Values of elastic constant C12, Young's modulus and elastic constant C11 for 16 crystals of space group Fm-3m. They were calculated in MACE with MACE-MPA-0.

```
crystal    C12 (GPa)  Young's modulus (GPa)  C11 (GPa)
LaYSc2O6          75                  231.6     341.02
Ba2ZrHfO6         85                  228.2     294.00
KYHf2O6           78                  223.2     335.48
Ba2TiTaO6        100                  219.2     261.05
BaSrZr2O6         80                  218.8     299.79
Ba2TaGaO6        111                  199.3     214.68
Ca2AlRuO6        111                  198.0     276.53
Sr2RuSnO6         89                  180.7     257.02
Sr2MgReO6         82                  172.4     213.68
Cd2MoSiO6        162                  135.4     265.51
Sr2MgBiO6         60                  129.8     176.87
Ba2TlRuO6         76                  123.8     177.76
ZrMnF6            37                   68.3     173.82
K2NaCrF6          20                   63.5      80.66
CaLi6Cl8          22                   44.5      46.88
BaSr3             11                   11.6      12.06
```

- The highest Young's modulus is that of LaYSc2O6, at 231.6 GPa. The lowest Young's modulus is that of BaSr3, at 11.6 GPa.
- The elastic constant C11 follows the Young's modulus in most cases. A higher Young's modulus tends to mean a higher elastic constant C11.
- An example that breaks the trend is Ba2TaGaO6, whose Young's modulus of 199.3 GPa is higher than the 135.4 GPa of Cd2MoSiO6, but whose elastic constant C11 of 214.68 GPa is lower than the 265.51 GPa of Cd2MoSiO6.
- Crystals that contain oxygen number 12. On average their Young's modulus is 188.4 GPa. For the remaining crystals it is 47.0 GPa.